### Calculated minimum direct gaps for crystals that contain iodine

For 18 crystals that contain iodine I calculated the minimum direct gaps with G0W0@PBE, using VASP 6.6.1. The results are in the table below. I used structures that had already been relaxed with PBE. Mean atomic masses are not from the calculations but from the formulas.

| crystal | mean atomic mass (u) | minimum direct gap (eV) |
|---|---|---|
| Cs2IBr (R-3m) | 118.16 | 6.15 |
| Li6IClO2 (P4/mmm) | 23.60 | 6.09 |
| RbI (rock salt) | 106.18 | 6.09 |
| LiI (rock salt) | 66.92 | 6.03 |
| Cs3IBr2 (P-6m2) | 114.24 | 5.98 |
| KI (CsCl type) | 83.00 | 5.63 |
| Li6Se2ICl (P4/mmm) | 36.19 | 5.31 |
| LiIO4 (I4_1/a) | 32.97 | 4.95 |
| KAs4IO6 (P6/mmm) | 46.81 | 4.61 |
| KTlI2 (P-3m1) | 124.32 | 4.56 |
| NaIO4 (I4_1/a) | 35.65 | 4.36 |
| TlI (rock salt) | 165.64 | 3.32 |
| LiNiIO6 (P312) | 32.06 | 2.48 |
| AgI (zinc blende) | 117.39 | 2.33 |
| TlPbI3 (cubic perovskite) | 158.46 | 2.11 |
| Cs6IBrO2 (P4/mmm) | 103.63 | 1.10 |
| NaLaPI (P4/mmm) | 79.94 | 0.35 |
| Zr2Fe2AsI (R3m) | 82.66 | 0.24 |

In this set, mean atomic mass and minimum direct gap do not seem to be related in any clear way.